### Crystals of space group R3 compared by elastic constant C44, minimum optical phonon frequency, elastic constant C12 and elastic constant C33

The table lists elastic constant C44, minimum optical phonon frequency, elastic constant C12 and elastic constant C33 for 11 crystals of space group R3, calculated with MACE-MPA-0 in MACE.

| crystal | C44 (GPa) | min. optical phonon at Γ (cm⁻¹) | C12 (GPa) | C33 (GPa) |
|---|---|---|---|---|
| Cu3PO4F3 | 6 | 54.72 | 19 | 79.03 |
| NaLiNb2O6 | 17 | 129.28 | 76 | 92.05 |
| Ga5SbAs4P2 | 19 | 46.82 | 42 | 96.78 |
| Al3GaSe6 | 19 | 64.12 | 57 | 114.98 |
| Sc2GaInS6 | 25 | 74.72 | 70 | 118.95 |
| NiSnBi2O6 | 50 | 84.01 | 114 | 137.99 |
| AlGa4InP6 | 36 | 76.85 | 58 | 166.56 |
| Sc3BiO6 | 64 | 119.82 | 124 | 208.11 |
| Al4Ni3Pt | 80 | 115.02 | 114 | 252.25 |
| Al2SiSnO6 | 37 | 121.92 | 143 | 280.16 |
| MgZnSi2O6 | 56 | 135.99 | 142 | 288.07 |

The elastic constant C33 is highest for MgZnSi2O6 (288.07 GPa) and lowest for Cu3PO4F3 (79.03 GPa). Crystals with a higher elastic constant C44 tend to have a higher elastic constant C33. The tendency fails for Sc3BiO6 compared with Al2SiSnO6. Its elastic constant C44 is higher (64 GPa against 37 GPa), but its elastic constant C33 is lower (208.11 GPa against 280.16 GPa). Crystals that contain phosphorus (3 in the table) average 114.12 GPa in elastic constant C33, while the others average 186.57 GPa.

Calculations of this kind do not show whether all of these crystals can be made. Some exist only on paper.